Calculated elastic constant C11 and elastic constant C13 for crystals of space group I-4m2

The elastic constant C11 and elastic constant C13 of 6 crystals of space group I-4m2 were computed at the SevenNet-0 level with SevenNet 0.13.0. The table below collects the results.

```
crystal     C11 (GPa)  C13 (GPa)
HfVCoSi2          180        155
HfSiGeSnO8        336        134
ZrSiGeSnO8        324        131
LuTaSiGeO8        346        126
MgZn4O5           197        114
LaGdAs2O8         182         83
```

The highest elastic constant C13 was found for HfVCoSi2, at 155 GPa. The lowest elastic constant C13 belonged to LaGdAs2O8, at 83 GPa. Comparing elastic constant C13 with elastic constant C11 for these crystals gave no clear tendency in either direction.